This table holds calculated distance to the site's neighbours and change in volume per atom for 9 hafnium-doped crystals that contain sulfur. The method was PBEsol, and the program was the unnamed code.

| crystal | crystal structure | defect | mean distance to neighbours (Å) | change in volume (%) |
|---|---|---|---|---|
| Cu2ZnSnS4 | I-4 | Hf-doped, cell of 40 atoms | 2.4010 | 2.2 |
| ZnS | wurtzite | Hf-doped, cell of 36 atoms | 2.4517 | 2.0 |
| CdS | zinc blende | Hf-doped, cell of 32 atoms | 2.4222 | 1.5 |
| TiS2 | Fd-3m | Hf-doped, cell of 48 atoms | 2.5027 | 1.2 |
| Ti3SeS2 | Cm | Hf-doped, cell of 36 atoms | 2.5451 | 1.1 |
| CuInS2 | I-42d | Hf-doped, cell of 32 atoms | 2.4188 | 0.4 |
| CuSbS2 | Pnma | Hf-doped, cell of 32 atoms | 2.4983 | −1.4 |
| YS2 | C2/m | Hf-doped, cell of 24 atoms | 2.6239 | −2.5 |
| CsLaS2 | R-3m | Hf-doped, cell of 28 atoms | 2.5983 | −4.1 |

Of all entries, Hf-doped YS2 shows the largest distance to the site's neighbours, 2.6239 Å. At the other end is Hf-doped Cu2ZnSnS4, with 2.4010 Å. A larger change in volume per atom usually goes with a smaller distance to the site's neighbours in this table. Hf-doped ZnS goes against this. Its change in volume per atom is larger than that of Hf-doped CuInS2 (2.0 % against 0.4 %). Yet its distance to the site's neighbours is larger (2.4517 Å against 2.4188 Å). Hf-doped Ti3SeS2 and Hf-doped CuSbS2 are another exception. Hf-doped Ti3SeS2 has the larger change in volume per atom, 1.1 % against −1.4 %. Yet its distance to the site's neighbours is larger, 2.5451 Å against 2.4983 Å. Group 1: the 3 crystals that contain copper, mean distance to the site's neighbours 2.4394 Å. Group 2: all others, mean distance to the site's neighbours 2.5240 Å.